Calculated net spin moment per atom and formation energy for 11 crystals that contain germanium follow. Method: PBE, program: VASP 6.6.1. Atomic masses were taken from the formulas. They are not calculation output.

```
crystal      structure  net moment per atom (μB)  mean atomic mass (u)  formation energy (eV/atom)
ScCo2Ge2          Pbcm                      0.00                  61.6                       -0.53
V4Al13Ge4        F-43m                      0.00                  40.2                       -0.16
SrFe2Ge2          Pmmn                      0.00                  68.9                       -0.15
HfCo2Ge2          Pbcm                      0.00                  88.3                       -0.45
YGa3NiGe          I4mm                      0.00                  71.6                       -0.51
TiCo6Si3Ge3       P3m1                      0.03                  54.1                       -0.41
Hf4Fe4Ge7       I4/mmm                      0.14                  96.4                       -0.49
Sc2MnMo2Ge3       Ibam                      0.28                  69.3                       -0.40
Rb5MnGe8          R-3m                      0.29                  76.0                       -0.09
Cr5CuGe3      P6_3/mcm                      0.78                  60.2                        0.10
Mn6GaGe         P4/mmm                      1.36                  59.0                       -0.01
```

As a rule, the formation energy is higher in crystals whose net spin moment per atom is larger. The tendency does not hold for Hf4Fe4Ge7 and V4Al13Ge4. Despite a larger net spin moment per atom (0.14 μB against 0.00 μB), Hf4Fe4Ge7 has a lower formation energy, -0.49 eV/atom against -0.16 eV/atom. Mean net spin moment per atom: 0.64 μB for the 3 crystals that contain manganese, 0.12 μB for the rest.